Using VASP at the LDA level, we obtain the distance to the site's neighbours, maximum gap near the Fermi level and change in volume per atom of 11 tellurium-doped crystals, listed in the table.

| crystal | crystal structure | defect | mean distance to neighbours (Å) | max. gap near the Fermi level (eV) | change in volume (%) |
|---|---|---|---|---|---|
| Al4AsP3 | Amm2 | Te-doped, −1.2% biaxial strain in the (001) plane, cell of 32 atoms | 2.63 | 0.949 | 0.664 |
| Al2BiSb | R3m | Te-doped, cell of 28 atoms | 2.76 | 0.413 | 1.076 |
| ZnCdSeS | R3m | Te-doped, cell of 28 atoms | 2.62 | 1.021 | 1.552 |
| Cs4BrCl3 | Pmmm | Te-doped, cell of 32 atoms | 3.63 | 2.978 | 1.636 |
| MgZnCd4Se6 | Pm | Te-doped, cell of 24 atoms | 2.73 | 0.625 | 1.724 |
| Al3As2P | Imm2 | Te-doped, cell of 30 atoms | 2.67 | 1.305 | 1.920 |
| SnO2 | P4_2/mnm | Te-doped, cell of 24 atoms | 2.13 | 0.871 | 2.260 |
| GaAlAs2 | R3m | Te-doped, cell of 28 atoms | 2.68 | 0.744 | 2.369 |
| Ga3As2P | P3m1 | Te-doped, cell of 36 atoms | 2.65 | 0.705 | 2.696 |
| WS2 | P6_3/mmc | Te-doped, cell of 24 atoms | 2.54 | 0.408 | 3.299 |
| Mg3SeS2 | P3m1 | Te-doped, cell of 24 atoms | 2.69 | 2.368 | 3.349 |

The change in volume per atom is largest for Te-doped Mg3SeS2, at 3.349 %, and smallest for Te-doped Al4AsP3, at 0.664 %. For these crystals, knowing the change in volume per atom tells us little about the distance to the site's neighbours. For the 3 crystals that contain sulfur, the mean change in volume per atom is 2.733 %, compared with 1.793 % for the rest.